We calculated the effective electron mass and minimum direct gap of 17 crystals of three elements with GLLB-SC, using GPAW. The table collects the results. The geometries come from an earlier relaxation with PBEsol, not from the method used for the values. The mean atomic mass is not a calculated result. It follows from the formula.

| crystal | structure | electron mass (mₑ) | mean atomic mass (u) | minimum direct gap (eV) |
|---|---|---|---|---|
| Ga5SbAs4 | Imm2 | 0.03 | 77.01 | 0.4 |
| AlGa2As3 | I-4m2 | 0.08 | 65.20 | 1.6 |
| Zn3Te2Se | I-4m2 | 0.11 | 88.39 | 1.9 |
| Sc2AlN3 | C2/m | 0.37 | 26.49 | 2.3 |
| Sc3InN4 | Cmmm | 0.41 | 38.21 | 2.4 |
| Ge5SnN8 | I-4 | 0.20 | 42.42 | 2.7 |
| Mg2PBr | P-6m2 | 0.33 | 39.87 | 2.9 |
| Li9P2N | R-3m | 0.44 | 11.53 | 2.9 |
| MgZnSe2 | R3m | 0.16 | 61.91 | 3.0 |
| Hf3Ge3N8 | P-6 | 0.35 | 61.82 | 3.2 |
| ZnAl2S4 | spinel | 0.28 | 35.37 | 4.0 |
| SrTiO3 | cubic perovskite | 0.73 | 36.70 | 4.2 |
| MgBeSe2 | P3m1 | 0.24 | 47.81 | 4.6 |
| HfSi5N8 | I-4 | 0.43 | 30.78 | 5.6 |
| Mg3HgF8 | Pmmm | 0.97 | 35.46 | 5.7 |
| Li5SbO5 | C2/m | 0.63 | 21.50 | 6.0 |
| MgGeO3 | R-3 | 0.41 | 28.99 | 6.8 |

The minimum direct gap ranges from 0.4 eV for Ga5SbAs4 up to 6.8 eV for MgGeO3. Crystals with a larger minimum direct gap mostly have a larger effective electron mass too. MgBeSe2 and Sc3InN4 go against this. MgBeSe2 has the larger minimum direct gap, 4.6 eV to 2.4 eV, while its effective electron mass of 0.24 mₑ is smaller than the 0.41 mₑ of Sc3InN4. If we group by whether the crystals contain oxygen, the 3 that do average 5.7 eV in minimum direct gap, and the others 3.1 eV.